We calculated band gaps for 14 crystals that contain selenium with HSE06@PBE, using GPAW 26.7.0. The table gives the results. The underlying structures come from a prior relaxation with r2SCAN. The mean atomic mass column follows directly from each formula and was not calculated.

| crystal | mean atomic mass (u) | band gap (eV) |
|---|---|---|
| Ba2H3Se6N (P-62m) | 64 | 0.798 |
| ZnPb3Se2S2 (P3m1) | 114 | 1.567 |
| InTlSe2 (I4/mcm) | 119 | 1.123 |
| Zn5Te2Se3 (Imm2) | 82 | 1.627 |
| RbBSe3 (P2_1/c) | 67 | 2.517 |
| Pb8Se5S3 (Pmmm) | 134 | 0.648 |
| Mg2GaAgSe4 (Pmn2_1) | 68 | 2.508 |
| HgPbSe2 (I4/mcm) | 141 | 0.384 |
| Mg2Zn2Se3S (Pm) | 56 | 2.812 |
| Cs2PdPt2Se4 (Fmmm) | 120 | 1.688 |
| Cd4TeSe2S (Cm) | 96 | 1.063 |
| Pb3SeS2 (I4/mmm) | 127 | 0.729 |
| Re2MoSe4 (P1) | 112 | 1.673 |
| KSe3Br (R3m) | 71 | 1.992 |

The band gap is largest for Mg2Zn2Se3S, at 2.812 eV, and smallest for HgPbSe2, at 0.384 eV. A higher mean atomic mass generally goes with a smaller band gap in this set. The trend does not hold for Cs2PdPt2Se4 and Ba2H3Se6N. With 120 u against 64 u, the mean atomic mass of Cs2PdPt2Se4 is higher, while its band gap, 1.688 eV against 0.798 eV, is larger. The mean band gap is 0.832 eV for the 4 crystals that contain lead and 1.780 eV for the remainder.